# Calculated mean nearest-neighbour distance, ionisation energy and minimum direct gap of films that contain lithium

This table gives the mean nearest-neighbour distance, ionisation energy and minimum direct gap of 15 films that contain lithium. The figures were calculated, using PBE within VASP 6.6.1.

| crystal | crystal structure | film | mean nearest-neighbour distance (Å) | ionisation energy (eV) | minimum direct gap (eV) |
|---|---|---|---|---|---|
| LiZnSb(10-10) | P6_3mc | 15.5 Å | 2.6748 | 4.23 | 0.6 |
| Li4BrCl3(11-20) | R-3m | 5.6 Å | 2.4989 | 6.15 | 4.2 |
| Li2BrCl(110) | P4/mmm | 5.3 Å | 2.5039 | 6.98 | 5.4 |
| LiZnN(110) | half-Heusler | 10.4 Å | 2.0692 | 3.74 | 0.5 |
| LiBC5(010) | – | 12 Å, C at the surface | 1.5275 | 5.22 | 1.1 |
| LiBC(11-20) | P6_3/mmc | 4.1 Å | 1.6888 | 3.81 | 0.6 |
| LiCl(001) | rock salt | 7.7 Å | 2.5127 | 7.05 | 5.9 |
| Li2TaNbO6(11-20) | R-3 | 5.2 Å | 1.8833 | 6.64 | 3.6 |
| LiF(110) | rock salt | 10.1 Å | 1.9589 | 7.19 | 6.1 |
| NaLiC2(100) | Imm2 | 8.1 Å | 1.8189 | 4.62 | 3.6 |
| CsLiBr2(100) | P4/nmm | 7.8 Å | 2.8165 | 5.84 | 4.1 |
| Li2PdO2(010) | Immm | 7.6 Å | 1.9438 | 4.10 | 1.2 |
| LiCdAs(110) | half-Heusler | 8.9 Å | 2.6913 | 4.22 | 0.5 |
| LiO(11-20) | P6_3/mmc | 4.7 Å | 1.7297 | 4.42 | 1.9 |
| Cs2LiCl3(110) | Cmcm | 12.6 Å | 2.7081 | 5.57 | 4.3 |

- Of the crystals listed, LiF(110) has the highest ionisation energy (7.19 eV) and LiZnN(110) the lowest (3.74 eV).
- As a general trend, a crystal with a higher ionisation energy tends to have a larger minimum direct gap too.
- The trend does not hold for Li2TaNbO6(11-20) and Cs2LiCl3(110). Although the ionisation energy of Li2TaNbO6(11-20) is higher (6.64 eV against 5.57 eV), its minimum direct gap of 3.6 eV is smaller than the 4.3 eV of Cs2LiCl3(110).
- The tendency fails too for LiZnSb(10-10) relative to Li2PdO2(010). The ionisation energy of LiZnSb(10-10) is higher (4.23 eV and 4.10 eV respectively), but its minimum direct gap is smaller (0.6 eV and 1.2 eV respectively).
- Averaged over the 4 crystals that contain chlorine, the ionisation energy is 6.44 eV. For the remaining crystals it is 4.91 eV.